### Selenium-doped crystals: calculated substitution energy, change in volume per atom and distance to the site's neighbours

Calculations with PBEsol in the unnamed code were carried out for 10 selenium-doped crystals, and the resulting substitution energy, change in volume per atom and distance to the site's neighbours are collected below.

```json
[
  {"crystal": "SiO2", "crystal structure": "P4_12_12", "defect": "Se-doped, cell of 24 atoms", "substitution energy (eV)": 7.76, "change in volume (%)": -0.58, "mean distance to neighbours (Å)": 1.834},
  {"crystal": "SiC", "crystal structure": "P6_3mc", "defect": "Se-doped, cell of 48 atoms", "substitution energy (eV)": 5.68, "change in volume (%)": 1.28, "mean distance to neighbours (Å)": 2.040},
  {"crystal": "InN", "crystal structure": "wurtzite", "defect": "Se-doped, cell of 48 atoms", "substitution energy (eV)": 3.63, "change in volume (%)": 0.09, "mean distance to neighbours (Å)": 2.085},
  {"crystal": "LiNbO2", "crystal structure": "P6_3/mmc", "defect": "Se-doped, cell of 32 atoms", "substitution energy (eV)": 5.09, "change in volume (%)": 6.20, "mean distance to neighbours (Å)": 2.384},
  {"crystal": "Ba2CuHgS4", "crystal structure": "P4/mmm", "defect": "Se-doped, cell of 32 atoms", "substitution energy (eV)": 0.09, "change in volume (%)": 0.67, "mean distance to neighbours (Å)": 2.430},
  {"crystal": "Mg3BN3", "crystal structure": "P6_3/mmc", "defect": "Se-doped, cell of 56 atoms", "substitution energy (eV)": 1.57, "change in volume (%)": 3.78, "mean distance to neighbours (Å)": 2.435},
  {"crystal": "MgTi2O5", "crystal structure": "Cmcm", "defect": "Se-doped, cell of 48 atoms", "substitution energy (eV)": 5.86, "change in volume (%)": 2.89, "mean distance to neighbours (Å)": 2.460},
  {"crystal": "PbO2", "crystal structure": "Pa-3", "defect": "Se-doped, cell of 24 atoms", "substitution energy (eV)": 2.75, "change in volume (%)": 5.05, "mean distance to neighbours (Å)": 2.617},
  {"crystal": "AgInTe2", "crystal structure": "I-42d", "defect": "Se-doped, cell of 32 atoms", "substitution energy (eV)": -0.23, "change in volume (%)": -1.16, "mean distance to neighbours (Å)": 2.640},
  {"crystal": "La3SnO3", "crystal structure": "C2/m", "defect": "Se-doped, cell of 28 atoms", "substitution energy (eV)": 3.18, "change in volume (%)": 3.38, "mean distance to neighbours (Å)": 2.871}
]
```

For the crystals listed, the change in volume per atom shows no clear dependence on the distance to the site's neighbours. Defect energies are given for neutral defects, with atoms exchanged with the pure elements.